Computed values: density of states near the Fermi level and substitution energy of point defects in crystals that contain tantalum

Here we look at 8 point defects in crystals that contain tantalum. For each one, the table gives the density of states near the Fermi level and substitution energy as calculated with PBEsol using VASP.

```
crystal     crystal structure                             defect  DOS within 0.4 eV of the Fermi level (states/eV per atom)  substitution energy (eV)
TaS2                        –  Cl-doped, sheet, cell of 36 atoms                                                      0.368                      -0.5
ScTaC2                   R-3m          B-doped, cell of 28 atoms                                                      0.193                       1.1
Hf2Ta3NbC6               P2/m         Mo-doped, cell of 24 atoms                                                      0.320                       1.6
TaNbSi2                  Pmm2         Pb-doped, cell of 32 atoms                                                      0.458                       3.5
TaNbC                    P3m1         Cr-doped, cell of 27 atoms                                                      0.409                       1.3
TaNb2CN2                 I4mm          S-doped, cell of 30 atoms                                                      0.388                       1.9
Ta3Nb5N8                   Pm         Bi-doped, cell of 32 atoms                                                      0.235                       6.6
TaMoN2                  P-3m1          W-doped, cell of 36 atoms                                                      0.360                       0.4
```

Comparing density of states near the Fermi level and substitution energy in this table, no clear relation between the two appears. Among these crystals, Pb-doped TaNbSi2 has the highest density of states near the Fermi level (0.458 states/eV per atom). The lowest value, 0.193 states/eV per atom, is found for B-doped ScTaC2. All defects here are neutral. Their energies refer to atoms exchanged with the pure elements.